# Calculated elastic constant C33 and density for crystals of space group P4/nmm

This table lists elastic constant C33 and density for 8 crystals of space group P4/nmm, all calculated with rVV10 in the unnamed code.

```
crystal  C33 (GPa)  density (g/cm³)
GeO          35.71             4.90
CaCdPF       78.64             4.47
SnO          33.20             5.98
CuO          40.49             5.45
GeSnO2       38.71             5.51
CdPbPF       68.25             7.36
TiNbSe       62.19             6.32
SrCdPF       70.53             5.05
```

If you try to line up elastic constant C33 against density here, no pattern really shows up. The range of density runs from 4.47 g/cm³ for CaCdPF up to 7.36 g/cm³ for CdPbPF.